This brief covers 7 crystals of space group I4/mmm. Their density and volume per atom were calculated with PBE+D3(BJ), run in the unnamed plane-wave code.

| crystal | density (g/cm³) | volume per atom (Å³) |
|---|---|---|
| Cu | 9.3 | 11.4 |
| PCS4 | 3.1 | 15.4 |
| Ba2HfO4 | 7.3 | 16.7 |
| Ga3Sb | 6.6 | 20.9 |
| Sn | 7.4 | 26.5 |
| Pb | 11.3 | 30.5 |
| RbSi2 | 2.2 | 36.4 |

In this table the density and the volume per atom show no clear relation. Density (g/cm³) = 1.6605 × mean atomic mass (u) / volume per atom (Å³). The highest density belongs to Pb and the lowest density to RbSi2.